Below, 8 aluminium vacancies in crystals that contain nitrogen are compared by their outward shift of the neighbours and maximum shift of a host atom. Every entry is a calculated result, obtained with PET-OMat-S in UPET 0.3.1.

| crystal | crystal structure | defect | mean outward shift of neighbours (Å) | max. shift of a host atom (Å) |
|---|---|---|---|---|
| AlGaPN | P3m1 | Al vacancy, cell of 35 atoms | 0.48 | 0.48 |
| Sc5Al3N8 | C2/m | Al vacancy (site 2 of 2), cell of 31 atoms | 0.15 | 0.16 |
| Sc3Al2N5 | R-3m | Al vacancy, cell of 39 atoms | 0.11 | 0.12 |
| Al2GaInN4 | Pm | Al vacancy (site 2 of 2), cell of 31 atoms | 0.31 | 0.37 |
| Al2InN3 | P3m1 | Al vacancy (site 4 of 4), cell of 47 atoms | 0.25 | 0.27 |
| Al6GaBN8 | P-42m | Al vacancy (site 3 of 3), cell of 31 atoms | 0.37 | 0.60 |
| Ti6AlTlN2 | Fm-3m | Al vacancy, cell of 39 atoms | 0.07 | 0.07 |
| Zr2AlN | P6_3/mmc | Al vacancy, cell of 31 atoms | -0.01 | 0.06 |

The outward shift of the neighbours ranges from -0.01 Å for the Al vacancy in Zr2AlN to 0.48 Å for the Al vacancy in AlGaPN. A larger maximum shift of a host atom usually goes together with a larger outward shift of the neighbours in this table. The tendency does not hold for the Al vacancy in Al6GaBN8 and the Al vacancy in AlGaPN: the Al vacancy in Al6GaBN8 has the larger maximum shift of a host atom, 0.60 Å against 0.48 Å, but a smaller outward shift of the neighbours, 0.37 Å against 0.48 Å.